## Calculated band gap, mean nearest-neighbour distance and electron affinity of films that contain selenium

Below are the band gap, mean nearest-neighbour distance and electron affinity of 13 films that contain selenium. All values were calculated at the r2SCAN+D3(BJ)-ATM level with the unnamed code.

```
crystal	crystal structure	film	band gap (eV)	mean nearest-neighbour distance (Å)	electron affinity (eV)
Sr3Ca3Ti6Se4O14(100)	–	8 Å, Se at the surface	1.18	2.09	5.87
RuPSe(010)	P2_1/c	5.9 Å	0.36	2.31	4.71
Nb2Se3(010)	P2_1/m	3.4 Å	0.15	2.52	4.67
InAgSe2(110)	I-42d	12.9 Å	1.19	2.58	4.64
ZnHg2Te2Se(010)	–	13 Å, Se at the surface	0.73	2.60	4.45
Zr5Si5Se4O16(001)	–	13 Å, Se at the surface	0.70	1.81	4.29
In2AgAsSe2(100)	I-4m2	4.3 Å	0.59	2.54	4.17
AlCuSe2(110)	I-42d	8.0 Å	1.70	2.35	3.77
Na2Nb2SeO5(10-11)	–	9 Å, Se at the surface	2.80	2.03	3.74
CuBSe2(110)	I-42d	3.7 Å	2.16	2.05	3.66
SrAlGaSe4(100)	P4/nbm	3.8 Å	2.91	2.52	3.11
Bi2SeO6(110)	Ccce	5.3 Å	3.52	1.86	3.03
Rb2Se(110)	antifluorite	23.0 Å	2.00	3.43	1.49
```

As a rule, though not without exceptions, a larger band gap goes together with a smaller electron affinity in this table. One departure from the trend: Sr3Ca3Ti6Se4O14(100) has a larger band gap than In2AgAsSe2(100) (1.18 eV versus 0.59 eV), while its electron affinity is larger (5.87 eV versus 4.17 eV).